## Titanium vacancies compared by defect formation energy, outward shift of the neighbours and maximum shift of a host atom

Here we have 11 titanium vacancies. For each one, the defect formation energy, outward shift of the neighbours and maximum shift of a host atom were calculated with r2SCAN in VASP.

```json
[
  {"crystal": "HfTiO4", "crystal structure": "I-4m2", "defect": "Ti vacancy, cell of 29 atoms", "defect formation energy (eV)": 17.20, "mean outward shift of neighbours (Å)": 0.17, "max. shift of a host atom (Å)": 0.82},
  {"crystal": "HfTi3O8", "crystal structure": "Cm", "defect": "Ti vacancy (site 1 of 3), cell of 35 atoms", "defect formation energy (eV)": 16.57, "mean outward shift of neighbours (Å)": 0.08, "max. shift of a host atom (Å)": 0.46},
  {"crystal": "TiAl3", "crystal structure": "Cmmm", "defect": "Ti vacancy, cell of 35 atoms", "defect formation energy (eV)": 1.78, "mean outward shift of neighbours (Å)": -0.03, "max. shift of a host atom (Å)": 0.21},
  {"crystal": "Hf3TiC4", "crystal structure": "Pmmm", "defect": "Ti vacancy, cell of 31 atoms", "defect formation energy (eV)": 8.92, "mean outward shift of neighbours (Å)": 0.13, "max. shift of a host atom (Å)": 0.17},
  {"crystal": "TiTa3C4", "crystal structure": "Cmmm", "defect": "Ti vacancy, cell of 31 atoms", "defect formation energy (eV)": 5.10, "mean outward shift of neighbours (Å)": 0.07, "max. shift of a host atom (Å)": 0.13},
  {"crystal": "Ti5NbRu6", "crystal structure": "I4/mmm", "defect": "Ti vacancy (site 1 of 3), cell of 23 atoms", "defect formation energy (eV)": 3.61, "mean outward shift of neighbours (Å)": 0.01, "max. shift of a host atom (Å)": 0.12},
  {"crystal": "Ti4MoN5", "crystal structure": "C2/m", "defect": "Ti vacancy (site 2 of 2), cell of 29 atoms", "defect formation energy (eV)": 2.62, "mean outward shift of neighbours (Å)": 0.06, "max. shift of a host atom (Å)": 0.11},
  {"crystal": "Ti8C5", "crystal structure": "R-3m", "defect": "Ti vacancy (4-fold site), cell of 25 atoms", "defect formation energy (eV)": 6.18, "mean outward shift of neighbours (Å)": 0.08, "max. shift of a host atom (Å)": 0.11},
  {"crystal": "Ti3NbC2", "crystal structure": "Imm2", "defect": "Ti vacancy (site 3 of 3), cell of 23 atoms", "defect formation energy (eV)": 4.58, "mean outward shift of neighbours (Å)": 0.06, "max. shift of a host atom (Å)": 0.08},
  {"crystal": "TiMoN", "crystal structure": "P3m1", "defect": "Ti vacancy, cell of 26 atoms", "defect formation energy (eV)": 3.58, "mean outward shift of neighbours (Å)": 0.02, "max. shift of a host atom (Å)": 0.06},
  {"crystal": "Ti", "crystal structure": "hcp", "defect": "Ti vacancy, cell of 35 atoms", "defect formation energy (eV)": 2.33, "mean outward shift of neighbours (Å)": -0.02, "max. shift of a host atom (Å)": 0.04}
]
```

The Ti vacancy in HfTiO4 has the highest defect formation energy here, 17.20 eV. The Ti vacancy in TiAl3 has the lowest, 1.78 eV. Put the defect formation energy next to the outward shift of the neighbours. Where the defect formation energy is higher, the outward shift of the neighbours is mostly larger as well. The Ti vacancy in Ti5NbRu6 and the Ti vacancy in Ti4MoN5 break the pattern. The defect formation energy of the Ti vacancy in Ti5NbRu6 is higher: 3.61 eV against 2.62 eV. But its outward shift of the neighbours is smaller: 0.01 Å against 0.06 Å.

The defects here are neutral. Their energies are for atoms exchanged with the pure elements.